SIESTA 5.4.2 was used to calculate the elastic constant C13 and estimated Vickers hardness of 8 crystals that contain silicon with LDA, and the results were entered in the table.

| crystal | C13 (GPa) | estimated Vickers hardness (GPa) |
|---|---|---|
| Si7Ge (I-42m) | 59 | 9.11 |
| Si7Sn (I-42m) | 58 | 8.29 |
| SiC (P6_3mc) | 55 | 29.21 |
| Si2GeSn (P-4m2) | 48 | 7.01 |
| Si5Sn (P3m1) | 41 | 6.92 |
| Si6GeSn (R3m) | 40 | 8.06 |
| SiSn (P3m1) | 30 | 5.62 |
| SiSn (P6_3mc) | 29 | 6.05 |

The highest estimated Vickers hardness was calculated for SiC, at 29.21 GPa, and the lowest estimated Vickers hardness for SiSn (P3m1), at 5.62 GPa. The table showed a tendency for crystals of higher elastic constant C13 to have a higher estimated Vickers hardness. An exception was Si7Ge: its elastic constant C13 of 59 GPa was higher than the 55 GPa of SiC, yet its estimated Vickers hardness, 9.11 GPa, was lower than that of SiC, 29.21 GPa.